**Computed band gaps for a set of crystals that contain chlorine**

The table lists the band gaps of 19 crystals that contain chlorine, calculated with G0W0@LDA in ABINIT. The atomic positions and cell shapes come from an earlier relaxation with r2SCAN. The mean atomic mass is fixed by the formula and does not depend on the calculations.

| crystal | mean atomic mass (u) | band gap (eV) |
|---|---|---|
| Ba2TlPCl2 (P-6m2) | 96.8 | 1.43 |
| CsGeCl3 (cubic perovskite) | 62.4 | 1.87 |
| CsGeBr2Cl (Cm) | 80.2 | 2.59 |
| InCl (rock salt) | 75.1 | 2.60 |
| CsGeBrCl2 (Cm) | 71.3 | 2.66 |
| CsPbBr2Cl (P4/mmm) | 107.1 | 2.76 |
| CsPbCl3 (cubic perovskite) | 89.3 | 3.40 |
| CsGeCl3 (R3m) | 62.4 | 3.54 |
| CsCdCl3 (cubic perovskite) | 70.3 | 3.58 |
| NaCdCl3 (cubic perovskite) | 48.4 | 3.94 |
| TlCl (rock salt) | 119.9 | 3.95 |
| PbCl2 (rutile) | 92.7 | 4.65 |
| RbCl (rock salt) | 60.5 | 7.75 |
| SrCl2 (rutile) | 52.8 | 7.90 |
| SrCl2 (Pnnm) | 52.8 | 7.96 |
| NaCl (rock salt) | 29.2 | 8.08 |
| KCl (rock salt) | 37.3 | 8.12 |
| CaCl2 (rutile) | 37.0 | 8.14 |
| LiCl (rock salt) | 21.2 | 8.97 |

Crystals with a larger band gap tend to have a lower mean atomic mass. A deviation: TlCl has band gap 3.95 eV and mean atomic mass 119.9 u, while CsGeCl3 (cubic perovskite) has band gap 1.87 eV and mean atomic mass 62.4 u. Although the band gap of TlCl is larger, its mean atomic mass is higher. For the 7 members that contain caesium, the mean band gap is 2.91 eV. For all other members it is 6.12 eV.